The table lists mean nearest-neighbour distance and estimated Vickers hardness for 9 crystals of space group P-4m2, calculated with SevenNet-0 in SevenNet 0.13.0.

| crystal | mean nearest-neighbour distance (Å) | estimated Vickers hardness (GPa) |
|---|---|---|
| In2SbP | 2.6821 | 1.92 |
| SiSn3 | 2.6977 | 2.20 |
| Ga2SbP | 2.4753 | 2.95 |
| AlInAs2 | 2.5456 | 3.50 |
| GaInP2 | 2.4474 | 4.24 |
| Al2Ga4As3P3 | 2.4128 | 4.80 |
| Si7Sn | 2.3918 | 5.75 |
| Si7Ge | 2.3731 | 6.75 |
| B2AsP | 2.0094 | 8.99 |

Crystals with a larger mean nearest-neighbour distance mostly have a lower estimated Vickers hardness, with some exceptions. One exception: the mean nearest-neighbour distance of SiSn3 is larger than that of In2SbP, 2.6977 Å against 2.6821 Å, yet its estimated Vickers hardness, 2.20 GPa, is higher than 1.92 GPa. Of all entries, SiSn3 has the largest mean nearest-neighbour distance, 2.6977 Å, and B2AsP the smallest mean nearest-neighbour distance, 2.0094 Å.